For 7 films with (10-10) faces, the work function, density of states near the Fermi level and surface energy given here were obtained from calculations with PBEsol, performed in PySCF 2.15.1.

```
crystal        crystal structure    film  work function (eV)  DOS within 0.2 eV of the Fermi level (states/eV per atom)  surface energy (J/m²)
In3Ag2(10-10)              P-3m1  12.2 Å                4.22                                                       0.47                   0.74
Al(10-10)                    hcp   9.8 Å                4.31                                                       0.45                   0.97
AlAg(10-10)                 R-3m   5.9 Å                4.34                                                       0.35                   0.99
IrSn(10-10)            NiAs type   6.9 Å                4.59                                                       0.48                   1.37
WMoGe2(10-10)              P-3m1   5.4 Å                4.76                                                       0.60                   1.50
MoP(10-10)             NiAs type   8.3 Å                5.02                                                       0.65                   1.80
Hf(10-10)                    hcp  13.7 Å                4.14                                                       1.15                   2.14
```

The table shows a tendency for the density of states near the Fermi level to increase along with the surface energy, such that crystals with a higher surface energy mostly have a higher density of states near the Fermi level. AlAg(10-10) and In3Ag2(10-10) do not follow the tendency. The surface energy is 0.99 J/m² for AlAg(10-10) and 0.74 J/m² for In3Ag2(10-10), so higher for AlAg(10-10), while the density of states near the Fermi level of AlAg(10-10) (0.35 states/eV per atom) is lower than that of In3Ag2(10-10) (0.47 states/eV per atom). Of all the entries, Hf(10-10) shows the highest surface energy (2.14 J/m²), while In3Ag2(10-10) shows the lowest surface energy (0.74 J/m²).